Computed substitution energy and distance to the site's neighbours for point defects in crystals that contain hafnium

For 10 point defects in crystals that contain hafnium, the substitution energy and distance to the site's neighbours given below were calculated at the PBEsol level using VASP 6.6.1.

```
crystal    crystal structure                      defect  substitution energy (eV)  mean distance to neighbours (Å)
Hf2Ge                 I4/mcm  Sc-doped, cell of 24 atoms                     0.261                             3.19
HfV2             cubic Laves  Ta-doped, cell of 24 atoms                    -0.374                             2.98
HfCo               CsCl type   W-doped, cell of 32 atoms                     1.618                             2.67
ZrHfTiN3                Imm2   O-doped, cell of 30 atoms                    -1.542                             2.31
HfN                rock salt  Ni-doped, cell of 32 atoms                     3.461                             2.28
Hf4CN3                 Pm-3m   B-doped, cell of 32 atoms                     0.694                             2.28
Zr4HfN5                 R-3m   C-doped, cell of 30 atoms                     1.801                             2.27
Hf3TiN4                 Pmmm  Nb-doped, cell of 32 atoms                     1.346                             2.24
HfTiN2                  Pmmn  Sn-doped, cell of 32 atoms                     6.423                             2.19
HfSi2SnO8              I-4m2  Al-doped, cell of 36 atoms                     2.479                             1.74
```

In general, the distance to the site's neighbours is smaller where the substitution energy is higher, although the trend is not strict. Ni-doped HfN and Nb-doped Hf3TiN4 run against this tendency. The substitution energy of Ni-doped HfN is higher (3.461 eV against 1.346 eV), yet its distance to the site's neighbours is larger (2.28 Å against 2.24 Å). The largest distance to the site's neighbours in the table belongs to Sc-doped Hf2Ge (3.19 Å). The smallest belongs to Al-doped HfSi2SnO8 (1.74 Å). Averaged over the 6 crystals that contain nitrogen, the distance to the site's neighbours is 2.26 Å. For the remaining crystals the mean is 2.65 Å.

All defects are neutral, and their energies refer to atoms exchanged with the pure elements.